### Band gap and mean nearest-neighbour distance in a set of crystals that contain iodine

The band gap and mean nearest-neighbour distance shown below were not measured but calculated, with PBEsol in Quantum ESPRESSO, for 11 crystals that contain iodine. One column needs no calculation at all: the mean atomic mass comes straight from the formula of each crystal.

| crystal | structure | band gap (eV) | mean atomic mass (u) | mean nearest-neighbour distance (Å) |
|---|---|---|---|---|
| RbIO3 | R3m | 2.4 | 52.07 | 2.09 |
| ScCu2IN2 | I-4m2 | 0.0 | 54.49 | 2.15 |
| Cu6I3BrF2 | P31m | 0.0 | 73.32 | 2.26 |
| Li4H3I | Pm-3m | 3.4 | 19.71 | 2.50 |
| Y3C2I | P-3m1 | 0.2 | 69.61 | 2.58 |
| Ag2ICl | P3m1 | 0.8 | 94.52 | 2.62 |
| La2Ni2I | P-6m2 | 0.0 | 104.42 | 2.82 |
| In2IBr | C2/m | 0.8 | 109.11 | 3.11 |
| La5Sn3I | P6_3/mcm | 0.0 | 130.84 | 3.28 |
| CsNaPb2I6 | P4/mmm | 1.2 | 133.17 | 3.36 |
| RbI | CsCl type | 3.4 | 106.18 | 3.77 |

Of all the crystals listed, RbI has the largest mean nearest-neighbour distance (3.77 Å) and RbIO3 the smallest (2.09 Å). The mean nearest-neighbour distance and the mean atomic mass generally go up together here: where the mean nearest-neighbour distance is larger, the mean atomic mass is usually higher too. An exception can be found in Li4H3I and ScCu2IN2. With 2.50 Å, Li4H3I has a larger mean nearest-neighbour distance than ScCu2IN2 with 2.15 Å, yet its mean atomic mass (19.71 u) is lower than the mean atomic mass of ScCu2IN2 (54.49 u).

A calculation of this kind does not reveal whether each crystal can be made in practice, and some of the crystals here exist only on paper.